Selected films with (001) faces: calculated electron affinity, minimum direct gap and ionisation energy

The table lists the electron affinity, minimum direct gap and ionisation energy of 8 films with (001) faces, calculated with HSEsol in VASP 6.6.1. The geometries were taken from a prior relaxation with PBEsol.

| crystal | crystal structure | film | electron affinity (eV) | minimum direct gap (eV) | ionisation energy (eV) |
|---|---|---|---|---|---|
| LiCl(001) | rock salt | 7.6 Å | 1.011 | 7.1 | 8.0 |
| SiGe(001) | Pmma | 16.6 Å, H-capped | 3.590 | 1.4 | 5.0 |
| PbS(001) | rock salt | 14.7 Å | 3.486 | 1.2 | 4.6 |
| SrS(001) | – | 15 Å, Sr at the surface | 1.942 | 3.3 | 5.3 |
| AlGaCu2O4(001) | Pnnm | 5.8 Å | 3.231 | 2.6 | 5.8 |
| SnTe(001) | rock salt | 15.7 Å | 3.806 | 0.5 | 4.3 |
| SnPb2S3(001) | Immm | 12.4 Å | 3.205 | 1.1 | 4.3 |
| Sr3Pb2S5(001) | – | 15 Å, Pb at the surface | 3.181 | 1.9 | 5.0 |

The table shows a broad inverse relation between electron affinity and minimum direct gap: a larger electron affinity usually accompanies a smaller minimum direct gap. An exception is SiGe(001): its electron affinity is larger than that of SnPb2S3(001) (3.590 eV against 3.205 eV), yet its minimum direct gap is larger (1.4 eV against 1.1 eV). Extremes of electron affinity: maximum 3.806 eV (SnTe(001)), minimum 1.011 eV (LiCl(001)).